The mean nearest-neighbour distance, net spin moment per atom and formation energy of 17 crystals of space group I4mm are shown below. They were computed with the unnamed code at the PBEsol level.

```
crystal      mean nearest-neighbour distance (Å)  net moment per atom (μB)  formation energy (eV/atom)
Sr3ZrRuO7                                 2.1348                      0.16                      -2.626
Ba3ZrOsO7                                 2.2035                      0.02                      -2.608
Ca3ZrOsO7                                 2.0888                      0.01                      -2.524
KNaMnF4                                   2.1494                      0.00                      -2.497
KNaFeF4                                   2.1177                      0.00                      -2.330
SrMnOsO4                                  1.9793                      0.70                      -1.417
Ti3CrMoN5                                 2.0555                      0.21                      -1.319
TaCrN2                                    2.0604                      0.42                      -0.605
Sr2Mn2ZnAs3                               2.6992                      0.69                      -0.309
Fe2SiGe3                                  2.3960                      0.05                      -0.209
TaVSe5                                    2.3320                      0.01                      -0.171
Fe2CoNi2                                  2.3937                      1.65                       0.059
CoNiCu                                    2.4282                      0.73                       0.064
Mn2Fe2Co                                  2.3988                      1.88                       0.076
PrBC                                      1.7591                      0.54                       0.167
NdBC                                      1.7597                      0.95                       0.207
LuVCd                                     2.9381                      1.12                       0.251
```

Most crystals with a larger net spin moment per atom also show a higher formation energy. The tendency does not hold for SrMnOsO4 and TaVSe5. The net spin moment per atom of SrMnOsO4 is larger: 0.70 μB against 0.01 μB. But its formation energy is lower: -1.417 eV/atom against -0.171 eV/atom.

An additional exception involves Sr3ZrRuO7 and KNaFeF4. Sr3ZrRuO7 has a larger net spin moment per atom, with 0.16 μB against 0.00 μB for KNaFeF4. Its formation energy of -2.626 eV/atom is nevertheless lower than the -2.330 eV/atom of KNaFeF4. Averaged over the 3 crystals that contain cobalt, the net spin moment per atom is 1.42 μB. Averaged over the others, it is 0.35 μB.